The table lists the minimum direct gap and electron affinity of 6 films that contain silicon, calculated with HSE06 in VASP. The calculations start from structures that had already been relaxed with PBE.

| crystal | crystal structure | film | minimum direct gap (eV) | electron affinity (eV) |
|---|---|---|---|---|
| K2SiF6(110) | – | 12 Å, F at the surface | 8.7 | 1.29 |
| Si3Sn(11-20) | P3m1 | 4.1 Å, H-capped | 3.8 | 2.53 |
| SiC(110) | zinc blende | 9.3 Å, H-capped | 3.0 | 2.75 |
| SiSn(100) | Pmm2 | 14.9 Å, H-capped | 1.3 | 3.50 |
| Mg2Si(110) | – | 11 Å, Mg at the surface | 0.9 | 3.52 |
| SiS2(110) | – | 14 Å, S at the surface | 3.6 | 3.98 |

For most crystals, the larger the electron affinity, the smaller the minimum direct gap. SiS2(110) and SiSn(100) go against this. SiS2(110) has the larger electron affinity (3.98 eV against 3.50 eV), yet its minimum direct gap, 3.6 eV, is larger than that of SiSn(100), 1.3 eV. SiS2(110) has the largest electron affinity in the table (3.98 eV), and K2SiF6(110) has the smallest electron affinity (1.29 eV).